For 7 crystals of space group R3m, the mean nearest-neighbour distance, effective electron mass and band gap were calculated at the MS2 level using VASP 6.6.1. The results are collected in the following table.

| crystal | mean nearest-neighbour distance (Å) | electron mass (mₑ) | band gap (eV) |
|---|---|---|---|
| ZnTe | 2.6247 | 0.106 | 1.607 |
| ZnSe | 2.4428 | 0.120 | 1.725 |
| InAlN2 | 1.9467 | 0.131 | 0.863 |
| ZnS | 2.3291 | 0.190 | 2.587 |
| ZnSiN2 | 1.7720 | 0.225 | 0.890 |
| KTaS3 | 2.5002 | 0.475 | 0.785 |
| KNbS3 | 2.5125 | 0.509 | 0.617 |

A larger effective electron mass mostly goes with a smaller band gap in this table. An exception: ZnS has a larger effective electron mass than ZnTe (0.190 mₑ and 0.106 mₑ), but the band gap of ZnS, 2.587 eV, is larger than that of ZnTe, 1.607 eV. In the series ZnS 0.190 mₑ, ZnSe 0.120 mₑ, ZnTe 0.106 mₑ, one element moves down a group of the periodic table, and the effective electron mass falls at each step.